We start from 6 crystals that contain tantalum. For each of them the table gives the mean nearest-neighbour distance, Poisson's ratio and Drude plasma energy, calculated at the PBEsol level with the unnamed plane-wave code.

```
crystal       structure  mean nearest-neighbour distance (Å)  Poisson's ratio  Drude plasma energy (eV)
ZrTa2NbSi2         Fmm2                                 2.62            0.242                     3.979
TiTa2CN2          P-6m2                                 2.19            0.254                     4.495
TaNbMoC2            R3m                                 2.15            0.278                     5.640
Ta2Nb2CN           P3m1                                 2.16            0.291                     4.979
TaMoN              P3m1                                 2.12            0.338                     6.654
TaV2        cubic Laves                                 2.64            0.411                     3.451
```

The mean nearest-neighbour distance ranges from 2.12 Å for TaMoN to 2.64 Å for TaV2. Sorting the crystals by Drude plasma energy gives exactly the reverse of the order by mean nearest-neighbour distance, without a single exception.